Table of ionisation energy, surface energy and minimum direct gap: films that contain chlorine

The table below lists the ionisation energy, surface energy and minimum direct gap of 7 films that contain chlorine, all calculated with PBEsol in GPAW 26.7.0.

| crystal | crystal structure | film | ionisation energy (eV) | surface energy (J/m²) | minimum direct gap (eV) |
|---|---|---|---|---|---|
| K3Na2Cl5(100) | Immm | 6.2 Å | 5.699 | 0.309 | 4.0 |
| Na5Br2Cl3(100) | C2/m | 18.2 Å | 6.463 | 0.217 | 4.4 |
| BaCl2(010) | Pnma | 9.3 Å | 6.670 | 0.291 | 5.0 |
| NaCl(001) | rock salt | 8.4 Å | 6.704 | 0.167 | 5.1 |
| LiCl(001) | rock salt | 5.1 Å | 7.132 | 0.157 | 5.9 |
| SrCl2(111) | fluorite | 12.0 Å | 7.230 | 0.204 | 5.5 |
| Mg3H2Cl4(100) | I4/mmm | 10.9 Å | 7.376 | 0.192 | 4.1 |

The surface energies range from 0.157 J/m² for LiCl(001) to 0.309 J/m² for K3Na2Cl5(100). Taken as a whole, the entries with a higher surface energy show a smaller minimum direct gap in most cases. The trend does not hold for BaCl2(010) and Mg3H2Cl4(100). Although the surface energy of BaCl2(010) is higher (0.291 J/m² compared with 0.192 J/m²), its minimum direct gap of 5.0 eV is larger than the 4.1 eV of Mg3H2Cl4(100).